# Summary of volume per atom and density for crystals with the bcc structure

For 9 crystals with the bcc structure we calculated the volume per atom and density with MEAM, running LAMMPS 22 Jul 2025, and the results are summarised below.

```
crystal  volume per atom (Å³)  density (g/cm³)
Ni                     10.912             8.93
Fe                     11.742             7.90
Pd                     14.101            12.53
Pt                     14.716            22.01
W                      15.835            19.28
Al                     16.801             2.67
Mg                     22.830             1.77
Y                      33.064             4.46
Ca                     42.971             1.55
```

On the whole, the density is lower where the volume per atom is larger. One exception is Pt, whose volume per atom of 14.716 Å³ is larger than the 10.912 Å³ of Ni, whilst its density, 22.01 g/cm³, is higher than 8.93 g/cm³. The higher density of Pt comes from its heavier atoms, 195.1 u on average against 58.7 u for Ni, which outweighs its larger volume per atom. The largest volume per atom belongs to Ca (42.971 Å³), the smallest volume per atom to Ni (10.912 Å³).